# Calculated longitudinal speed of sound, elastic constant C11, minimum optical phonon frequency and maximum zone-centre phonon frequency without LO shift of crystals of space group I4/mmm

For 7 crystals of space group I4/mmm, the longitudinal speed of sound, elastic constant C11, minimum optical phonon frequency and maximum zone-centre phonon frequency without LO shift given here were calculated with PBEsol, using the unnamed plane-wave code.

```
crystal      longitudinal speed of sound (km/s)  C11 (GPa)  min. optical phonon at Γ (cm⁻¹)  max. phonon at Γ, no LO shift (cm⁻¹)
Ti2NbN3                                     9.2      531.1                            166.5                                   614
NbW8                                        5.3      526.4                            124.5                                   254
Hf2TiC3                                     6.8      493.5                            137.0                                   703
Ni8W                                        5.9      420.2                            151.7                                   299
Nb8In                                       5.0      207.7                             87.0                                   231
Hf6Ta                                       3.4      178.9                             45.1                                   151
Sc2FeGe2Sn4                                 4.3      113.3                             46.4                                   255
```

For most pairs of crystals in the table, the one with the higher longitudinal speed of sound also has the higher elastic constant C11. An exception is Hf2TiC3 compared with NbW8: its longitudinal speed of sound is higher, 6.8 km/s against 5.3 km/s, yet its elastic constant C11, 493.5 GPa, is lower than the 526.4 GPa of NbW8. At the upper end of the elastic constant C11 values stands Ti2NbN3, with 531.1 GPa. At the lower end stands Sc2FeGe2Sn4, with 113.3 GPa.